This brief collects calculated values of gap between filled and empty levels and maximum shift of a host atom for 9 oxygen vacancies in crystals that contain oxygen. All calculations were done with PBEsol in VASP.

\begin{tabular}{lrrrr}
\hline
crystal & crystal structure & defect & gap between filled and empty levels (eV) & max. shift of a host atom (Å) \\
\hline
Sc2AlGaO6 & R3 & O vacancy (site 2 of 2), cell of 39 atoms & 2.65 & 0.55 \\
CoPt3O6 & Cmmm & O vacancy (4-fold site), cell of 29 atoms & 0.00 & 0.20 \\
Hf3SnO8 & Immm & O vacancy (site 3 of 3), cell of 23 atoms & 2.01 & 0.63 \\
ZrHfGe2O8 & I-4 & O vacancy (site 1 of 2), cell of 23 atoms & 2.70 & 0.35 \\
CaSbAsO6 & P312 & O vacancy, cell of 26 atoms & 2.02 & 0.43 \\
MgZn4CdO6 & P2/m & O vacancy (site 3 of 4), cell of 23 atoms & 0.31 & 0.06 \\
SnSiO4 & Pc & O vacancy (site 2 of 4), cell of 23 atoms & 2.98 & 0.61 \\
Ag2O3 & Fdd2 & O vacancy (3-fold site), cell of 29 atoms & 0.00 & 0.71 \\
Al2Ga2GeO8 & Cm & O vacancy (site 4 of 8), cell of 25 atoms & 2.81 & 0.43 \\
\hline
\end{tabular}

The gap between filled and empty levels does not follow the maximum shift of a host atom in any clear way across this set.